## Calculated minimum direct gaps of crystals of space group C2/m that contain selenium

In this round I calculated minimum direct gaps for 17 crystals of space group C2/m that contain selenium using GPAW 26.7.0 with HSE06@PBE, and I list the values here. The crystal structures used here had already been relaxed with PBE+D3(BJ) before I ran these calculations. I list the mean atomic mass for reference. It comes from the chemical formula, not from the calculations.

```
crystal   minimum direct gap (eV)  mean atomic mass (u)
ZrSeS                       1.278                 67.42
W2TeSe3                     1.531                122.03
Sn3Se2S4                    1.717                 71.37
GaIn2Se3                    1.661                 89.38
Hf2Se3S                     1.193                104.33
NbSe2Br2                    1.274                 82.13
WMoTeSe3                    1.457                107.38
HfPtSe4                     1.055                114.91
InBiSe3                     0.754                112.14
Mo2SeS3                     1.877                 61.18
GaInSe2                     1.428                 85.62
HfSn2Se6                    1.139                 98.86
Ga3Te2Se                    1.252                 90.56
SnSeS                       1.683                 76.58
Bi4TeSe5                    0.611                135.84
HfSnSe4                     1.504                102.18
Bi4Se3S3                    0.613                116.90
```

Mo2SeS3 comes out with the largest minimum direct gap in the table, 1.877 eV, while the smallest minimum direct gap, 0.611 eV, belongs to Bi4TeSe5. As far as I can see, the mean atomic mass tends to run against the minimum direct gap: where the minimum direct gap is larger, the mean atomic mass is usually lower. The trend does not hold for W2TeSe3 and HfSn2Se6. Although the minimum direct gap of W2TeSe3 is larger (1.531 eV compared with 1.139 eV), its mean atomic mass of 122.03 u is higher than the 98.86 u of HfSn2Se6. GaIn2Se3 and ZrSeS break the tendency as well. In my results GaIn2Se3 has the larger minimum direct gap, 1.661 eV against 1.278 eV for ZrSeS, while its mean atomic mass of 89.38 u is higher than the 67.42 u I obtained for ZrSeS. The mean minimum direct gap differs between the two groups, at 0.659 eV for the 3 crystals that contain bismuth and 1.432 eV for all others.